**Results on density, formation energy and volume per atom for crystals that contain antimony**

Listed here are 19 crystals that contain antimony with their density, formation energy and volume per atom, each obtained from a vdW-DF-C09 calculation in SIESTA.

```
crystal          structure  density (g/cm³)  formation energy (eV/atom)  volume per atom (Å³)
BaSbO3                 R-3              6.6                       −2.33                  15.4
Li2BiSbS4             Pmma              4.7                       −0.86                  21.0
Li2BiSbS4           P4/mmm              4.7                       −0.86                  21.0
ScSbS2                C2/c              4.1                       −1.39                  23.4
GaGe2SbSe5            P3m1              5.7                       −0.35                  23.6
Sc2BiSbS4               C2              4.8                       −1.43                  23.8
GeBiSbS4             I-4m2              5.3                       −0.35                  23.9
GaSbCl               P-3m1              5.1                       −0.26                  24.6
GeSb2Se4               R3m              5.8                       −0.28                  25.9
GaSbBr               P-3m1              5.7                       −0.25                  26.5
GaIn3SbP3               Pm              4.9                       −0.11                  26.8
Ga2InSbAs2            P3m1              5.3                       −0.14                  27.3
In6SbAsP4             C222              5.0                       −0.13                  27.9
Al2Ga2In4Sb3As5         Cm              5.1                       −0.19                  28.3
ScSbTe2Se              R3m              5.8                       −0.82                  28.6
Bi2Sb2Se3             R-3m              7.2                       −0.30                  29.4
GaSb              P4_2/mnm              5.1                       −0.02                  31.0
Sb4Te5Se                Cm              6.4                       −0.11                  31.4
Ga2In4Sb5P            P3m1              5.4                       −0.05                  31.7
```

The largest volume per atom in the table belongs to Ga2In4Sb5P, at 31.7 Å³, and the smallest to BaSbO3, at 15.4 Å³. Crystals with a larger volume per atom mostly have a higher formation energy as well, though not in every case.

The trend does not hold for ScSbTe2Se and GaSbCl. Although ScSbTe2Se has the larger volume per atom (28.6 Å³ against 24.6 Å³), its formation energy is lower: −0.82 eV/atom against −0.26 eV/atom. Although GaGe2SbSe5 and Sc2BiSbS4 have nearly the same volume per atom (23.6 Å³ and 23.8 Å³), their formation energies differ clearly, at −0.35 eV/atom and −1.43 eV/atom. Taking the 5 crystals that contain sulfur separately, their mean volume per atom is 22.6 Å³, and that of the others 27.0 Å³.